# Calculated volume per atom and density for crystals that contain magnesium

The table below lists the volume per atom and density of 9 crystals that contain magnesium, which I calculated with PBE in VASP. The mean atomic mass did not need a calculation and simply followed from the chemical formula.

```
crystal      structure  volume per atom (Å³)  mean atomic mass (u)  density (g/cm³)
MgTeF6           Pm-3m                 11.54                    33             4.78
Mg3O2            P-3m1                 11.94                    21             2.92
KMgF3           P4/mmm                 13.21                    24             3.03
Mg2C              Pmmm                 15.59                    20             2.15
MgSc2C2         P4/mmm                 18.55                    28             2.48
Mg2Si     antifluorite                 21.42                    26             1.98
Mg2ZnS3           R-3m                 24.22                    35             2.40
Mg4Se            I-43m                 26.39                    35             2.22
CsNa4Mg3         Pm-3m                 39.73                    37             1.56
```

In terms of density, MgTeF6 was at the top with 4.78 g/cm³ and CsNa4Mg3 at the bottom with 1.56 g/cm³. The volume per atom and the density tended to move in opposite directions: where the volume per atom was larger, the density was mostly lower. This did not hold for Mg2ZnS3 compared with Mg2C. With a larger volume per atom of 24.22 Å³ against 15.59 Å³, Mg2ZnS3 still had a higher density, 2.40 g/cm³ against 2.15 g/cm³. Density is the mean atomic mass over the volume per atom. For Mg2ZnS3 the mean mass was 35 u, against 20 u for Mg2C, which was enough to make Mg2ZnS3 the denser crystal even with its larger volume per atom.